### Band gaps of crystals with the zinc-blende structure that contain hydrogen

For 8 crystals with the zinc-blende structure that contain hydrogen, the band gaps were calculated with PBE using the unnamed code. The values are given below. Unlike the other columns, the mean atomic mass is taken from the formula rather than from the calculations.

\begin{tabular}{lrr}
\hline
crystal & mean atomic mass (u) & band gap (eV) \\
\hline
TlH & 103 & 0.00 \\
TaH & 91 & 0.00 \\
HfH & 90 & 0.00 \\
CsH & 67 & 2.87 \\
NbH & 47 & 0.00 \\
KH & 20 & 3.64 \\
NaH & 12 & 3.61 \\
LiH & 4 & 4.20 \\
\hline
\end{tabular}

Replacing one element by heavier members of the same group does not shift the band gap in one direction all the way, as shown by LiH 4.20 eV, NaH 3.61 eV, KH 3.64 eV. Where a crystal has a larger band gap than another, its mean atomic mass is in most cases lower. A counterexample is given by CsH and NbH. Although CsH has the larger band gap (2.87 eV against 0.00 eV), a higher mean atomic mass is obtained for it (67 u against 47 u).